Band gaps for a set of crystals of space group I-4

The following table gives calculated values for 14 crystals of space group I-4: the band gaps, obtained with PBEsol in GPAW. These calculations use structures that had already been relaxed with r2SCAN. The mean atomic mass in the table is fixed by the formula of each crystal, so no calculation is needed for it.

```
crystal      band gap (eV)  mean atomic mass (u)
ScTlAg2S4              0.8                 74.16
ZnCu2GeTe4             0.0                 96.94
CuAg2AsSe4             0.0                 83.76
ZnSnPbSe4              0.6                101.02
NaLaZrHfO6             3.8                 52.76
NaLaW2O8               4.0                 54.80
Be2SiSnP4              0.9                 36.09
CdCuAgSnSe4            0.0                 89.80
CuAgHgSnSe4            0.0                100.83
HfZnCu2S4              1.2                 62.40
BeAg2SnS4              0.9                 58.96
AlTlAg2S4              0.5                 71.92
NaScW2O8               3.2                 46.97
VBeAg2Se4              0.0                 73.95
```

A mean band gap of 3.7 eV is found for the 3 crystals that contain sodium, against 0.4 eV for the remaining ones. There is a general trend in the table. When the band gap is larger, the mean atomic mass is in most cases lower. Compare ZnSnPbSe4 with CuAg2AsSe4: the band gap is larger for ZnSnPbSe4 (0.6 eV) than for CuAg2AsSe4 (0.0 eV), while the mean atomic mass of ZnSnPbSe4 (101.02 u) is higher than that of CuAg2AsSe4 (83.76 u). This is an exception to the tendency.